The values in this table were calculated, not taken from elsewhere: band gaps for 7 crystals of three elements, from rSCAN runs in GPAW. Before these runs, the structures had already been relaxed with PBE. The mean atomic mass did not need a calculation and simply followed from the chemical formula.

```
crystal           mean atomic mass (u)  band gap (eV)
GaInN2 (R-3m)                    53.14          0.814
Cu6GeSn (Pmm2)                   71.58          0.000
InAlN2 (R-3m)                    42.45          2.155
CsKCl2 (P4/mmm)                  60.73          5.132
FeRe3Si4 (R3)                    90.85          0.000
SiGe5N8 (R-3m)                   35.95          2.527
GaIn2Sb3 (I-4m2)                110.77          0.000
```

The band gap and the mean atomic mass tended to move in opposite directions: where the band gap was larger, the mean atomic mass was mostly lower. This did not hold for CsKCl2 compared with InAlN2. With a larger band gap of 5.132 eV against 2.155 eV, CsKCl2 still had a higher mean atomic mass, 60.73 u against 42.45 u.